## Substitution energy and density of states near the Fermi level in a set of point defects in crystals that contain sulfur

Using rVV10 in the unnamed plane-wave code, the substitution energy and density of states near the Fermi level were calculated for 12 point defects in crystals that contain sulfur, and these values make up the table below.

```
crystal,crystal structure,defect,substitution energy (eV),DOS within 0.4 eV of the Fermi level (states/eV per atom)
Sb2AsS2,C2/m,"Bi-doped, cell of 30 atoms",0.251,0.05
Hf2TaSnS8,P3m1,"Ti-doped, cell of 48 atoms",0.844,0.24
Hf3Te2S4,P3m1,"Zr-doped, cell of 36 atoms",-0.067,0.25
PdS2,Pbca,"Cl-doped, cell of 24 atoms",0.433,0.26
NbS3,P-1,"Ti-doped, cell of 32 atoms",-0.689,0.26
NbSnSeS3,Cm,"As-doped, cell of 36 atoms",1.885,0.31
Ta2W2TeS7,P3m1,"Bi-doped, cell of 36 atoms",2.341,0.36
Sn2TeSeS2,Cm,"As-doped, cell of 24 atoms",0.949,0.36
Hf4TaTe4S6,P-3m1,"Cl-doped, cell of 60 atoms",-1.458,0.39
TiNb2PtS8,P3m1,"Hf-doped, cell of 48 atoms",-1.400,0.39
TaS2,R-3m,"F-doped, cell of 24 atoms",-1.828,0.49
NbMoS4,Cm,"Te-doped, cell of 36 atoms",1.217,0.55
```

For these crystals, the density of states near the Fermi level and the substitution energy vary without any clear connection to each other. The two ends of the range of density of states near the Fermi level are Te-doped NbMoS4, with the highest density of states near the Fermi level of 0.55 states/eV per atom, and Bi-doped Sb2AsS2, with the lowest density of states near the Fermi level of 0.05 states/eV per atom.

The defects are taken to be neutral, and their energies are given for atoms exchanged with the pure elements.